The table below lists the Young's modulus, transverse speed of sound and formation energy of 12 crystals that contain aluminium, as calculated with PET-OMat-S in UPET 0.3.1.

```
crystal,structure,Young's modulus (GPa),transverse speed of sound (km/s),formation energy (eV/atom)
Al2Pt,antifluorite,57.19,1.600,-0.896
Mn2AlBi,Pmn2_1,63.27,1.720,0.185
AlGaInAs3,P3m1,80.54,2.598,-0.319
Al4Ni4CuIr,Cm,150.10,2.622,-0.582
AlGaCu2Rh2Ru2,P4mm,192.61,2.719,-0.189
AlIn5P6,Pm,84.31,2.778,-0.289
Al3Ni4Ge,Im-3m,154.49,2.947,-0.514
AlGaIn10N12,I-42m,157.46,3.075,-0.100
Al2Cu,antifluorite,110.53,3.228,-0.186
Zn2CrAl3S8,R-3m,107.78,3.511,-0.964
Nb3AlC2N2,Cm,282.91,4.011,-0.457
Sc2AlGa2N5,R3m,271.10,4.480,-0.999
```

The table shows a broad tendency for the transverse speed of sound to follow the Young's modulus: where the Young's modulus is higher, the transverse speed of sound is usually higher too. AlGaCu2Rh2Ru2 departs from this trend. Its Young's modulus is higher than that of Zn2CrAl3S8 (192.61 GPa against 107.78 GPa), yet its transverse speed of sound is lower (2.719 km/s against 3.511 km/s).